# Table of lattice parameter c, lattice parameter b and density for crystals of space group Pbcn

For 9 crystals of space group Pbcn, we calculated the lattice parameter c, lattice parameter b and density with SevenNet-l3i5, running SevenNet. Here is what came out.

| crystal | c (Å) | b (Å) | density (g/cm³) |
|---|---|---|---|
| In2O3 | 5.6881 | 5.590 | 7.173 |
| Ta2C | 5.3898 | 6.298 | 14.635 |
| SnO2 | 5.3117 | 5.829 | 6.737 |
| HfO2 | 5.2554 | 5.786 | 9.365 |
| Mo2C | 5.2362 | 6.082 | 8.946 |
| Ga2O3 | 5.1874 | 5.071 | 6.343 |
| MgH2 | 4.9445 | 5.459 | 1.453 |
| TiO2 | 4.9304 | 5.589 | 4.199 |
| GeO2 | 4.8353 | 5.396 | 6.093 |

As a rough rule here, the larger the lattice parameter b, the higher the density. A case that breaks the pattern is MgH2 next to Ga2O3. Its lattice parameter b is larger, 5.459 Å compared with 5.071 Å, and still its density is lower, 1.453 g/cm³ compared with 6.343 g/cm³. At the top end of the density column is Ta2C (14.635 g/cm³), and at the bottom end is MgH2 (1.453 g/cm³).